Below are 11 films with (100) faces. For each one the table gives the net spin moment per atom and density of states near the Fermi level, as calculated with r2SCAN in the unnamed code.

| crystal | crystal structure | film | net moment per atom (μB) | DOS within 0.2 eV of the Fermi level (states/eV per atom) |
|---|---|---|---|---|
| Zr3FeCo2B3C3(100) | – | 10 Å, Fe at the surface | 0.14 | 0.40 |
| In7Tl2Ru3(100) | – | 10 Å, Tl at the surface | 0.16 | 0.46 |
| NbNiGe2(100) | P4/nmm | 11.0 Å | 0.17 | 0.57 |
| Zr3MnCo2B3C3(100) | – | 10 Å, Mn at the surface | 0.24 | 0.42 |
| Zn2AgRu(100) | – | 7 Å, Ag at the surface | 0.25 | 0.41 |
| Al4Co2Cu3(100) | – | 9 Å, Co at the surface | 0.26 | 0.38 |
| Al4Co3Ni2Ru3(100) | P2/m | 12.1 Å | 0.44 | 0.75 |
| MnGa2Ni4W(100) | – | 8 Å, W at the surface | 0.44 | 0.78 |
| Ta5V3Pd(100) | – | 10 Å, V at the surface | 0.75 | 1.10 |
| Y5Mn5Al3Pb2(100) | – | 10 Å, Pb at the surface | 1.16 | 0.80 |
| Y5Mn5Al3As2(100) | – | 10 Å, As at the surface | 1.20 | 0.63 |

In most cases, the crystals with a larger net spin moment per atom also show a higher density of states near the Fermi level. Counterexample: Al4Co2Cu3(100), net spin moment per atom 0.26 μB, density of states near the Fermi level 0.38 states/eV per atom, against In7Tl2Ru3(100), net spin moment per atom 0.16 μB, density of states near the Fermi level 0.46 states/eV per atom. The net spin moment per atom is larger for Al4Co2Cu3(100), the density of states near the Fermi level lower. For net spin moment per atom, the extremes are Y5Mn5Al3As2(100) (1.20 μB), with the largest value, and Zr3FeCo2B3C3(100) (0.14 μB), with the smallest value. On average, the net spin moment per atom is 0.77 μB for the 4 crystals that contain aluminium, and 0.31 μB for the others.